Here we look at 6 films that contain oxygen. Their electron affinity and band gap, as listed below, are results of calculations with HSEsol, performed in VASP. It should be mentioned that the crystal structures were taken from an earlier relaxation with LDA.

| crystal | crystal structure | film | electron affinity (eV) | band gap (eV) |
|---|---|---|---|---|
| SiO2(001) | P4_12_12 | 6.9 Å | 3.8 | 5.397 |
| HfTiO4(100) | I-4m2 | 7.7 Å | 3.2 | 4.696 |
| Hf3TiO8(001) | Immm | 10.0 Å | 4.8 | 3.122 |
| ScAlCu2O4(11-20) | P-3m1 | 7.5 Å | 1.9 | 3.023 |
| TaNO(001) | P2_1/c | 10.1 Å | 4.9 | 2.825 |
| Mg2CdO3(10-10) | P-3m1 | 10.6 Å | 3.8 | 0.449 |

The band gap ranges from 0.449 eV for Mg2CdO3(10-10) to 5.397 eV for SiO2(001). Knowing the electron affinity of a crystal in this table does not allow a reliable guess at its band gap.